**Crystals that contain phosphorus: calculated density of states near the Fermi level, density and volume per atom**

For this exercise we took 18 crystals that contain phosphorus and calculated their density of states near the Fermi level, density and volume per atom with WC, using SIESTA. The results are in the table. Unlike the other columns, the mean atomic mass needed no calculation. We worked it out from the formula.

| crystal | structure | DOS within 0.2 eV of the Fermi level (states/eV per atom) | density (g/cm³) | volume per atom (Å³) | mean atomic mass (u) |
|---|---|---|---|---|---|
| GeP3 | R-3m | 0.2 | 3.93 | 17.475 | 41.4 |
| In2B2AsP3 | Pmm2 | 0.1 | 4.72 | 18.433 | 52.4 |
| Ta2NbMoP4 | P3m1 | 0.3 | 9.17 | 15.279 | 84.3 |
| Li2Ta2P3Cl3 | Amm2 | 0.4 | 5.32 | 17.945 | 57.5 |
| GaP | rock salt | 0.5 | 4.98 | 16.787 | 50.3 |
| HgPSe2 | R-3m | 0.4 | 7.50 | 21.556 | 97.4 |
| AlSb2P3 | P-6m2 | 0.3 | 4.01 | 25.095 | 60.6 |
| ZrCuSiP | P4/nmm | 0.2 | 5.92 | 14.983 | 53.5 |
| TiP | rock salt | 0.6 | 4.34 | 15.083 | 39.4 |
| Ga2SbP | P3m1 | 0.1 | 4.92 | 24.662 | 73.0 |
| Li2HfCoP2 | P-4m2 | 0.4 | 5.47 | 15.840 | 52.2 |
| MoP | P6_3/mmc | 0.4 | 7.35 | 14.329 | 63.5 |
| InP | I4/mcm | 0.6 | 5.85 | 20.675 | 72.9 |
| GaBAsP | R3m | 0.1 | 4.53 | 17.098 | 46.6 |
| Cu2PbPN | P4/mmm | 0.6 | 8.04 | 15.675 | 75.9 |
| Li2MnCoP2 | P-4m2 | 0.6 | 3.96 | 13.267 | 31.6 |
| K2Ta2P3Cl3 | Amm2 | 0.4 | 4.79 | 22.145 | 63.9 |
| ScP | rock salt | 0.1 | 3.47 | 18.177 | 38.0 |

Next we compared the mean atomic mass with the density. Crystals with a higher mean atomic mass mostly had a higher density as well, though not in every case. The trend breaks for AlSb2P3 and GaP. Although the mean atomic mass of AlSb2P3 is higher (60.6 u, compared with 50.3 u for GaP), the density of AlSb2P3 is lower (4.01 g/cm³, compared with 4.98 g/cm³). AlSb2P3 turned out less dense than GaP even though its atoms were heavier. This was because the volume per atom of AlSb2P3 was 25.095 Å³, compared with 16.787 Å³ for GaP. Since density equals mean atomic mass over volume per atom, the larger volume outweighed the higher mass. Ga2SbP was also an exception: its mean atomic mass was higher than that of ZrCuSiP (73.0 u against 53.5 u), yet its density was lower (4.92 g/cm³ against 5.92 g/cm³). Although the atoms of Ga2SbP were heavier, it was the less dense of the two. The reason was that they took up more room: 24.662 Å³ per atom against 14.983 Å³ for ZrCuSiP. Density is the mean atomic mass divided by the volume per atom, so the larger volume more than made up for the extra mass. Of all the crystals, Ta2NbMoP4 had the highest density (9.17 g/cm³), while ScP had the lowest (3.47 g/cm³). With a mean atomic mass of 63.5 u, MoP was almost level with K2Ta2P3Cl3 at 63.9 u. The density, however, was 7.35 g/cm³ for MoP and 4.79 g/cm³ for K2Ta2P3Cl3.